Point defects in crystals that contain nitrogen: substitution energy, change in volume per atom and distance to the site's neighbours

Calculated substitution energy, change in volume per atom and distance to the site's neighbours of 10 point defects in crystals that contain nitrogen are given below. Method: PET-OMAD-S. Program: UPET.

| crystal | crystal structure | defect | substitution energy (eV) | change in volume (%) | mean distance to neighbours (Å) |
|---|---|---|---|---|---|
| Ga2InN3 | I-4m2 | Ge-doped, +2% biaxial strain in the (001) plane, cell of 30 atoms | 0.55 | 0.1 | 1.909 |
| Ga4PN3 | P-43m | C-doped, cell of 32 atoms | 2.62 | 0.5 | 1.999 |
| LiZnN | half-Heusler | Mg-doped, cell of 48 atoms | 0.60 | 1.7 | 2.097 |
| TiMoN2 | P-6m2 | W-doped, cell of 36 atoms | 3.37 | 0.5 | 2.114 |
| TiN | rock salt | Rh-doped, cell of 32 atoms | 5.84 | 0.5 | 2.125 |
| HfTi4N5 | R-3m | Ta-doped, cell of 40 atoms | 1.33 | −0.5 | 2.185 |
| Ti3CN2 | P-3m1 | Sn-doped, cell of 24 atoms | 6.54 | 3.1 | 2.194 |
| Zr2Hf2CN3 | R3m | Bi-doped, cell of 32 atoms | 7.15 | 2.4 | 2.446 |
| Nb4Al2CN | P-3m1 | Bi-doped, cell of 32 atoms | 4.84 | 2.7 | 2.635 |
| Ti2AlN | P6_3/mmc | Ge-doped, cell of 32 atoms | −0.33 | −0.5 | 2.869 |

Substitution energy: maximum 7.15 eV (Bi-doped Zr2Hf2CN3), minimum −0.33 eV (Ge-doped Ti2AlN). Substitution energy and change in volume per atom tend to rise together: where substitution energy is higher, change in volume per atom is mostly larger. Against the tendency: substitution energy 2.62 eV for C-doped Ga4PN3 and 0.60 eV for Mg-doped LiZnN, change in volume per atom 0.5 % and 1.7 %. The change in volume per atom of C-doped Ga4PN3 is thus smaller despite its higher substitution energy. The 3 crystals that contain carbon have a mean substitution energy of 6.18 eV, the others one of 2.00 eV. All defects are neutral, and their energies are for atom exchange with the pure elements.